Calculations with PBEsol+D3(BJ), performed in GPAW 26.7.0, provide the minimum direct gaps of 6 crystals of space group Pmn2_1, which are shown in the table. Structural relaxation was done separately, with r2SCAN, before the properties were calculated. While the other quantities were calculated, the mean atomic mass is obtained simply from the formula.

| crystal | mean atomic mass (u) | minimum direct gap (eV) |
|---|---|---|
| Zn2GaAgS4 | 55 | 1.5 |
| Al2SbAs | 63 | 0.9 |
| GaCd2AgS4 | 66 | 1.0 |
| GaAgHg2S4 | 88 | 0.2 |
| Ga2SeS | 63 | 1.8 |
| Mg2GaAgS4 | 44 | 2.2 |

Crystals with a larger minimum direct gap tend to have a lower mean atomic mass, although the relation is not strict. A case that does not fit is that of GaCd2AgS4 and Al2SbAs. The minimum direct gap is 1.0 eV for GaCd2AgS4 and 0.9 eV for Al2SbAs, and the mean atomic mass is 66 u and 63 u, so the crystal with the larger minimum direct gap here has the higher mean atomic mass. Of all the entries, GaAgHg2S4 shows the smallest minimum direct gap and Mg2GaAgS4 the largest, with values of 0.2 eV and 2.2 eV respectively.

Calculations of this kind do not show whether all of these crystals can be made, and some of them exist only on paper.